### Crystals of space group P4/nmm that contain sulfur, calculated formation energy, density of states near the Fermi level and net spin moment per atom

Below are formation energy, density of states near the Fermi level and net spin moment per atom for 8 crystals of space group P4/nmm that contain sulfur. These are calculated values, obtained with PBEsol in VASP 6.6.1. Unlike the other columns, the mean atomic mass follows directly from the formula.

```
crystal,formation energy (eV/atom),DOS within 0.2 eV of the Fermi level (states/eV per atom),net moment per atom (μB),mean atomic mass (u)
YCrAsS,-0.93,0.26,0.00,62.0
LaCrAsS,-1.01,0.23,0.00,74.5
LuCrAsS,-0.88,0.27,0.00,83.5
LaCoPS,-1.19,0.66,0.09,65.2
LaMnPS,-1.13,0.52,0.42,64.2
NdInSO,-1.87,1.65,0.70,76.8
NdAuSO,-1.81,1.55,0.75,97.3
LiFeSO,-0.71,0.83,1.06,27.7
```

A larger net spin moment per atom tends to go with a higher density of states near the Fermi level. This is a tendency, not a strict rule. An exception: LiFeSO has a larger net spin moment per atom than NdInSO (1.06 μB against 0.70 μB), yet its density of states near the Fermi level of 0.83 states/eV per atom is lower than the 1.65 states/eV per atom of NdInSO. Mean density of states near the Fermi level: 1.34 states/eV per atom for the 3 crystals that contain oxygen, 0.39 states/eV per atom for the rest.